# Crystals that contain zirconium: calculated density, minimum direct gap and mean nearest-neighbour distance

For 15 crystals that contain zirconium, we calculated the density, minimum direct gap and mean nearest-neighbour distance with rev-vdW-DF2, using VASP, and the results are collected in the table below.

| crystal | density (g/cm³) | minimum direct gap (eV) | mean nearest-neighbour distance (Å) |
|---|---|---|---|
| ZrO2 (I4/m) | 4.7 | 4.2 | 1.9990 |
| PbZrO3 (Amm2) | 7.9 | 2.9 | 2.1086 |
| ZrO2 (R-3m) | 5.3 | 4.1 | 2.1503 |
| BaZrO3 (cubic perovskite) | 6.1 | 3.4 | 2.2813 |
| ZrNCl (R-3m) | 4.5 | 2.1 | 2.3397 |
| ZrTiS4 (P3m1) | 3.5 | 0.4 | 2.4981 |
| ZrBr4 (P2/c) | 4.2 | 2.7 | 2.5572 |
| ZrPtSe4 (P2_1/m) | 7.1 | 0.4 | 2.5849 |
| ZrSeS (P3m1) | 4.7 | 1.2 | 2.6082 |
| ZrSn3Se4S4 (P3m1) | 5.0 | 0.7 | 2.6505 |
| ZrSn3Se4S4 (P-3m1) | 5.0 | 0.9 | 2.6526 |
| ZrHfSe4 (P2/c) | 6.5 | 0.5 | 2.6775 |
| ZrSn2Se4S2 (P3m1) | 5.3 | 0.8 | 2.6789 |
| ZrGeTe4 (Cmc2_1) | 6.3 | 0.3 | 2.7611 |
| ZrI2 (Pmn2_1) | 6.0 | 0.3 | 2.9332 |

There is a broad tendency for the mean nearest-neighbour distance to be smaller in crystals whose minimum direct gap is larger. Compare ZrSn3Se4S4 (P-3m1) with ZrTiS4. The minimum direct gap is larger for ZrSn3Se4S4 (P-3m1) (0.9 eV against 0.4 eV), but the mean nearest-neighbour distance of ZrSn3Se4S4 (P-3m1) is larger (2.6526 Å against 2.4981 Å). Of all the entries, ZrI2 reaches the largest mean nearest-neighbour distance, 2.9332 Å, whereas ZrO2 (I4/m) shows the smallest, 1.9990 Å.